**Computed substitution energy and change in volume per atom of selected point defects in crystals that contain germanium**

The table lists the substitution energy and change in volume per atom of 8 point defects in crystals that contain germanium, calculated with PBEsol in GPAW.

| crystal | crystal structure | defect | substitution energy (eV) | change in volume (%) |
|---|---|---|---|---|
| SiGe | R-3m | P-doped, −1% biaxial strain in the (0001) plane, cell of 28 atoms | 0.2 | −0.20 |
| Si5Ge | C2/m | Ga-doped, cell of 36 atoms | 0.5 | 0.02 |
| SiGe3C | R3m | Al-doped, cell of 40 atoms | 0.4 | 0.08 |
| Si4Ge5Sn | Cm | Ga-doped, cell of 30 atoms | 0.0 | 0.43 |
| Ti3GeC2 | P6_3/mmc | In-doped, cell of 48 atoms | 0.8 | 1.12 |
| Si3Ge4Sn | Cm | Bi-doped, cell of 32 atoms | 1.2 | 2.49 |
| TaGe2 | P6_222 | Bi-doped, cell of 27 atoms | 2.1 | 2.66 |
| Si2Ge3C | P3m1 | Bi-doped, cell of 24 atoms | 1.7 | 3.24 |

The data show a general trend of change in volume per atom rising with substitution energy. Ga-doped Si5Ge deviates from this trend: its substitution energy (0.5 eV) exceeds that of Ga-doped Si4Ge5Sn (0.0 eV), yet its change in volume per atom (0.02 %) is smaller than that of Ga-doped Si4Ge5Sn (0.43 %). The largest change in volume per atom is found for Bi-doped Si2Ge3C, the smallest change in volume per atom for P-doped SiGe. Defects are treated in the neutral charge state. Formation energies are given relative to the pure elements as reservoirs.